Reading a table of crystals that contain manganese: net spin moments per atom

Consider the following 10 crystals that contain manganese. Their net spin moments per atom were calculated using VASP 6.6.1 at the PBE+U level, and the results are given in the table. The mean atomic mass listed here is fixed by the formula and is not part of the computed data.

```
crystal      structure  mean atomic mass (u)  net moment per atom (μB)
MnHg4B2O6         Pnnm                    75                     0.383
Sr5V2Mn3O15         P1                    38                     0.040
LaMn2F11        I4/mcm                    33                     0.000
Mn3AsO7            R3m                    32                     1.091
MnAgSi2O6         C2/c                    31                     0.400
V2Mn2Fe2O9       P-3c1                    31                     0.000
CsMnP3O9         P-6c2                    30                     0.000
Li2ZrMn3O8          Cc                    28                     0.000
V4MnFeO12           C2                    28                     0.500
MnPO4             Pnma                    25                     0.667
```

Knowing the net spin moment per atom of a crystal in this table tells us little about its mean atomic mass.